Worked example: band gap, density and volume per atom of crystals with the rock-salt structure

We start from a table of 9 crystals with the rock-salt structure. The columns give the band gap, density and volume per atom, which were obtained from r2SCAN+D3(BJ) calculations run in VASP 6.6.1. Note the difference in kind here: the mean atomic mass comes from the formula alone, not from the calculations.

```
crystal  band gap (eV)  density (g/cm³)  volume per atom (Å³)  mean atomic mass (u)
AlN                5.7            4.194                   8.1                 20.49
BaS                2.6            4.308                  32.6                 84.70
AgCl               1.4            5.726                  20.8                 71.66
AgBr               1.2            6.606                  23.6                 93.89
AgI                1.1            6.976                  27.9                117.39
GdAs               0.0            7.699                  25.0                116.09
SnC                0.0            8.214                  13.2                 65.36
MoN                0.0            9.093                  10.0                 54.98
HgS                0.0            9.313                  20.7                116.33
```

The series AgCl 1.4 eV, AgBr 1.2 eV, AgI 1.1 eV changes only one element, moving down a group, and the band gap decreases every time. In most rows, the band gap is smaller when the density is higher. This is a tendency rather than a strict rule.